**Table: density of states near the Fermi level, defect formation energy, outward shift of the neighbours and maximum shift of a host atom of gallium vacancies in crystals that contain antimony**

The 8 gallium vacancies in crystals that contain antimony in the following table were each treated with PBEsol in the unnamed code, and the table shows the calculated density of states near the Fermi level, defect formation energy, outward shift of the neighbours and maximum shift of a host atom.

```
crystal      crystal structure                                                                   defect  DOS within 0.4 eV of the Fermi level (states/eV per atom)  defect formation energy (eV)  mean outward shift of neighbours (Å)  max. shift of a host atom (Å)
Ga3InSb2As2               Pmm2                               Ga vacancy (site 1 of 2), cell of 31 atoms                                                       0.29                          2.18                                 -0.34                           0.67
AlGaSbP                    R3m  Ga vacancy, −2.25% biaxial strain in the (0001) plane, cell of 27 atoms                                                       0.23                          2.13                                 -0.26                           0.73
GaBSb2                     R3m                                             Ga vacancy, cell of 27 atoms                                                       0.19                          0.37                                 -0.35                           0.44
Ga4In2Sb5As                 Pm                               Ga vacancy (site 2 of 4), cell of 23 atoms                                                       0.32                          2.13                                 -0.27                           0.42
Ga2SbAs                    R3m                              Ga vacancy (next to 4 As), cell of 31 atoms                                                       0.24                          2.77                                 -0.19                           0.31
Ga4In2Sb3P3               Pmm2                               Ga vacancy (next to 4 P), cell of 23 atoms                                                       0.25                          3.16                                 -0.31                           0.58
Ga5Sb4As                   R3m                               Ga vacancy (site 5 of 5), cell of 29 atoms                                                       0.23                          2.11                                 -0.35                           0.37
Ga2InB2Sb5                 R3m                               Ga vacancy (site 2 of 2), cell of 29 atoms                                                       0.24                          0.90                                 -0.40                           0.45
```

As the outward shift of the neighbours becomes larger, the defect formation energy mostly becomes higher too, with some exceptions. Compare the Ga vacancy in AlGaSbP with the Ga vacancy in Ga4In2Sb3P3: the Ga vacancy in AlGaSbP has the larger outward shift of the neighbours (-0.26 Å against -0.31 Å) but the lower defect formation energy (2.13 eV against 3.16 eV). All defects are neutral, and their energies refer to atoms exchanged with the pure elements.